# Poisson's ratio and Debye temperature of crystals that contain scandium

The table lists Poisson's ratio and Debye temperature for 8 crystals that contain scandium, calculated at the SevenNet-0+D3(BJ) level with SevenNet.

```
crystal               Poisson's ratio  elastic Debye temperature (K)
Sc2ZnSe2S2 (Cmm2)              0.3601                            208
ScGa2InO6 (Cm)                 0.3650                            371
YScSiGeO7 (P1)                 0.3280                            496
YSc3Al4In4N12 (P3m1)           0.3107                            538
Y2ScAlO6 (C2/m)                0.3249                            543
ScAlGaN3 (Cc)                  0.3275                            585
Sc2AlGaO6 (Cm)                 0.3172                            592
Sc3AlO6 (R3)                   0.3029                            700
```

The Poisson's ratio ranges from 0.3029 for Sc3AlO6 to 0.3650 for ScGa2InO6. Crystals with a higher Debye temperature mostly have a lower Poisson's ratio. An exception is ScAlGaN3: its Debye temperature is higher than that of YSc3Al4In4N12 (585 K against 538 K), yet its Poisson's ratio is higher (0.3275 against 0.3107). Averaged over the 5 crystals that contain aluminium, the Poisson's ratio is 0.3166. The remaining crystals average 0.3510. Some of these crystals exist only on paper, and calculations of this kind do not show whether all can be made.